**Crystals of space group Fmmm that contain tungsten: maximum zone-centre phonon frequency without LO shift, lattice parameter a, minimum optical phonon frequency and density**

Calculations with SevenNet-0 in SevenNet 0.13.0 gave the maximum zone-centre phonon frequency without LO shift, lattice parameter a, minimum optical phonon frequency and density of 10 crystals of space group Fmmm that contain tungsten, which are listed here.

| crystal | max. phonon at Γ, no LO shift (cm⁻¹) | a (Å) | min. optical phonon at Γ (cm⁻¹) | density (g/cm³) |
|---|---|---|---|---|
| WMo2 | 179.1 | 3.160 | 77 | 12.954 |
| W5Mo2 | 163.3 | 3.175 | 28 | 16.286 |
| TaW6 | 159.4 | 3.209 | 25 | 18.465 |
| TaW2 | 162.0 | 3.225 | 62 | 18.060 |
| Nb2W | 202.9 | 3.249 | 76 | 11.550 |
| Ta2W | 133.2 | 3.263 | 59 | 17.210 |
| VW2Si6 | 371.6 | 4.537 | 81 | 8.074 |
| W2MoSi6 | 351.9 | 4.567 | 79 | 8.525 |
| TaW2Si6 | 343.7 | 4.617 | 78 | 9.385 |
| NbW2Si6 | 339.7 | 4.624 | 75 | 8.191 |

At 4.624 Å, the lattice parameter a of NbW2Si6 is the largest in the set. That of WMo2, 3.160 Å, is the smallest. Across the table, the density generally falls as the lattice parameter a rises.

The tendency does not hold for TaW2 and WMo2. Although TaW2 has the larger lattice parameter a, 3.225 Å compared with 3.160 Å, its density of 18.060 g/cm³ is higher than the 12.954 g/cm³ of WMo2. Moving down the group in the series VW2Si6 4.537 Å, NbW2Si6 4.624 Å, TaW2Si6 4.617 Å, the lattice parameter a changes direction along the way.